Computed ionisation energy, electron affinity and minimum direct gap of films with (110) faces

The table lists the ionisation energy, electron affinity and minimum direct gap of 19 films with (110) faces, calculated with r2SCAN in VASP. The crystal structures were relaxed with PBE before these calculations.

| crystal | crystal structure | film | ionisation energy (eV) | electron affinity (eV) | minimum direct gap (eV) |
|---|---|---|---|---|---|
| CaHF(110) | half-Heusler | 11.6 Å | 5.123 | 0.56 | 4.89 |
| BaCl2(110) | fluorite | 7.7 Å | 6.261 | 0.95 | 5.31 |
| BaS(110) | rock salt | 13.7 Å | 3.987 | 1.77 | 2.36 |
| BaTe(110) | rock salt | 22.6 Å | 4.123 | 2.52 | 1.63 |
| Mg3Zn2O5(110) | I4/mmm | 8.6 Å | 5.225 | 2.59 | 2.98 |
| BN(110) | zinc blende | 16.7 Å | 6.954 | 3.83 | 3.65 |
| SiGeO4(110) | C222_1 | 15.2 Å | 8.655 | 3.87 | 4.80 |
| TiNiSi(110) | half-Heusler | 3.9 Å | 4.156 | 3.96 | 0.34 |
| InAgS2(110) | I-42d | 4.2 Å | 6.317 | 3.99 | 2.43 |
| GaP(110) | zinc blende | 11.7 Å | 5.580 | 4.12 | 2.08 |
| SiS2(110) | – | 10 Å, S at the surface | 7.038 | 4.26 | 2.82 |
| CuInS2(110) | I-42d | 7.9 Å | 5.218 | 4.34 | 0.88 |
| CdSe(110) | zinc blende | 11.0 Å | 5.971 | 4.37 | 1.61 |
| Sn(110) | diamond | 14.1 Å, H-capped | 4.614 | 4.44 | 0.18 |
| AlP(110) | zinc blende | 9.7 Å | 5.994 | 4.63 | 1.60 |
| LiGaO2(110) | P4/mmm | 8.5 Å | 6.015 | 4.74 | 1.61 |
| Na2Ag4Te3(110) | – | 8 Å, Ag at the surface | 5.477 | 4.88 | 0.71 |
| BiVO4(110) | I4_1/amd | 10.5 Å | 7.995 | 5.17 | 2.87 |
| HgSe(110) | zinc blende | 19.9 Å | 5.509 | 5.35 | 0.16 |

Of the crystals in the table, HgSe(110) has the largest electron affinity, at 5.35 eV, and CaHF(110) has the smallest electron affinity, at 0.56 eV. Ranked by minimum direct gap, the crystals largely fall in the reverse order in electron affinity, but the match is not exact. One exception is BiVO4(110) compared with TiNiSi(110). Its minimum direct gap of 2.87 eV exceeds the 0.34 eV of TiNiSi(110), while its electron affinity of 5.17 eV is larger than the 3.96 eV of TiNiSi(110). Averaged over the 3 crystals that contain barium, the electron affinity is 1.75 eV. For the rest of the table the mean is 4.07 eV. A close match in minimum direct gap (1.63 eV for BaTe(110), 1.60 eV for AlP(110)) does not carry over to electron affinity, which is 2.52 eV for BaTe(110) and 4.63 eV for AlP(110).